MACE 0.3.16 was used with MACE-MPA-0 for all entries. The table holds formation energy, maximum zone-centre phonon frequency without LO shift, shear modulus and transverse speed of sound. It covers 16 crystals that contain tantalum.

```
crystal	formation energy (eV/atom)	max. phonon at Γ, no LO shift (cm⁻¹)	shear modulus (GPa)	transverse speed of sound (km/s)
Ta3Pt (Pm-3n)	-0.45	146.26	105.15	2.42
TaPt2Mo (Pmm2)	-0.48	168.87	97.05	2.35
Ta2CuAu (Pmmm)	0.04	178.16	59.63	1.94
Ta12AlAgPt2 (P2/m)	-0.20	180.44	83.62	2.27
Ta3NbRu4 (Pmmm)	-0.30	204.27	66.79	2.24
Ta4WMo5 (P4/mmm)	-0.17	249.32	94.15	2.61
TaCo8NiMo2 (Pmm2)	-0.09	249.77	122.87	3.41
HfTaSi (Fmmm)	-0.63	278.72	87.62	2.66
Ta2WMoP4 (Pmm2)	-0.68	288.67	128.77	3.46
Mg4Ta2S9 (P-3c1)	-1.11	402.11	15.99	1.98
HfTa2Nb2N5 (I4mm)	-1.16	575.86	110.79	3.06
Ta5NbN3 (Cm)	-0.90	576.23	104.16	2.72
TaV2CN2 (Amm2)	-0.71	586.58	129.64	3.75
Ta2Nb3C5 (Immm)	-0.59	619.67	196.26	4.37
HfTa3C4 (C2/m)	-0.78	702.02	227.82	4.04
CsLiTa2O6 (Fm-3m)	-2.60	838.00	109.67	3.84
```

Compare the shear modulus with the transverse speed of sound. Crystals with a higher shear modulus mostly have a higher transverse speed of sound too. This is a tendency, not a rule. Ta3Pt and HfTaSi break this trend. Ta3Pt has the higher shear modulus of the two, 105.15 GPa against 87.62 GPa. Yet its transverse speed of sound is lower: 2.42 km/s against 2.66 km/s. Ta2Nb3C5 has the highest transverse speed of sound in the table, at 4.37 km/s. Ta2CuAu has the lowest, at 1.94 km/s.